We calculate the formation energy and band gap of 7 crystals of space group Cmc2_1 with PBEsol, using Quantum ESPRESSO 7.5, and collect the results in the table below. The mean atomic mass needs no calculation, since the formula fixes it.

```
crystal   formation energy (eV/atom)  band gap (eV)  mean atomic mass (u)
Ga2InAs3                     −0.2468           0.00                  79.8
Sc2GaN3                      −1.3970           0.94                  33.6
Si2P2S                       −0.2749           1.23                  30.0
In2BN3                       −0.2781           0.97                  47.1
ZrMo2N3                      −0.9592           0.00                  54.2
Ga2InP3                      −0.3159           1.08                  57.9
Ga2InSb3                     −0.0922           0.00                 103.3
```

The table shows a tendency for mean atomic mass to fall where band gap rises. One departure is seen for Ga2InP3, whose band gap of 1.08 eV is larger than the 0.94 eV of Sc2GaN3, while its mean atomic mass of 57.9 u is higher than the 33.6 u of Sc2GaN3.